# Point defects in crystals that contain indium: outward shift of the neighbours and maximum shift of a host atom

The table lists the calculated outward shift of the neighbours and maximum shift of a host atom of 7 point defects in crystals that contain indium, obtained with PBE in Quantum ESPRESSO 7.5.

| crystal | crystal structure | defect | mean outward shift of neighbours (Å) | max. shift of a host atom (Å) |
|---|---|---|---|---|
| GaIn2SbAs2 | Imm2 | Ga vacancy, cell of 29 atoms | −0.349 | 0.4 |
| GaIn3As4 | P-43m | In vacancy, cell of 31 atoms | −0.318 | 0.3 |
| In3As2P | P3m1 | P-on-As antisite (site 1 of 2), cell of 24 atoms | −0.061 | 0.1 |
| GaIn3N4 | P3m1 | N vacancy (site 2 of 4), cell of 31 atoms | −0.057 | 0.1 |
| AlInAs2 | P-4m2 | As-on-Al antisite, +2% biaxial strain in the (001) plane, cell of 32 atoms | 0.132 | 0.1 |
| AlIn3O6 | R3 | Al-on-In antisite (site 2 of 3), cell of 40 atoms | −0.176 | 0.2 |
| SrIn2P2 | P6_3/mmc | P vacancy, cell of 29 atoms | −0.271 | 0.3 |

Among these crystals the outward shift of the neighbours is largest for the As-on-Al antisite in AlInAs2 (0.132 Å) and smallest for the Ga vacancy in GaIn2SbAs2 (−0.349 Å). Maximum shift of a host atom and outward shift of the neighbours tend to move in opposite directions, a larger maximum shift of a host atom mostly going with a smaller outward shift of the neighbours.